## Computed density and maximum zone-centre phonon frequency without LO shift for a set of crystals of two elements

Using the unnamed code with r2SCAN+rVV10, we calculated the density and maximum zone-centre phonon frequency without LO shift of 14 crystals of two elements. The table summarizes the values. The mean atomic mass column follows from the chemical formula and does not depend on the calculations.

```
crystal,structure,density (g/cm³),mean atomic mass (u),"max. phonon at Γ, no LO shift (cm⁻¹)"
CO2,Cmce,1.808,14.67,2386.76
V2O5,P2_1/m,3.873,25.98,1100.34
MoS2,R3m,4.913,53.36,469.29
As2Se3,Pnma,5.170,77.35,279.12
CrI3,R-3,5.263,108.17,253.41
CoI2,CdI2 type,5.628,104.24,157.44
PbI2,R-3m,5.992,153.67,113.62
LiAg,CsCl type,6.309,57.41,336.24
ScAg,CsCl type,6.448,76.41,168.97
MoSe2,P-6m2,6.599,84.63,355.21
LaAg,CsCl type,7.525,123.39,100.59
Bi5Sb3,R3m,8.638,176.27,133.79
HgS,rock salt,9.365,116.33,138.68
Cd3Pd,Cu3Au type,10.124,110.91,160.16
```

The mean atomic mass and the density mostly move in the same direction. A crystal with a higher mean atomic mass usually also has a higher density. Compare CrI3 and ScAg: the mean atomic mass is higher for CrI3 (108.17 u as opposed to 76.41 u), yet the density of CrI3 is lower, at 5.263 g/cm³ against 6.448 g/cm³. Density equals mean atomic mass divided by volume per atom. For CrI3, the mean atomic mass is higher than for ScAg, but the volume per atom is 34.1 Å³ against 19.7 Å³. The larger volume explains why CrI3 is still the less dense of the two. The same departure from the tendency is seen for PbI2 relative to MoSe2. PbI2 has a higher mean atomic mass, 153.67 u as opposed to 84.63 u. Its density is nevertheless lower, at 5.992 g/cm³ compared with 6.599 g/cm³ for MoSe2. The volume per atom explains the result. At 42.6 Å³, the atoms of PbI2 take up more room than those of MoSe2, at 21.3 Å³. Since density is mean atomic mass divided by volume per atom, this makes PbI2 the less dense crystal despite its heavier atoms. Of the crystals in the table, Cd3Pd has the highest density, at 10.124 g/cm³, and CO2 has the lowest, at 1.808 g/cm³.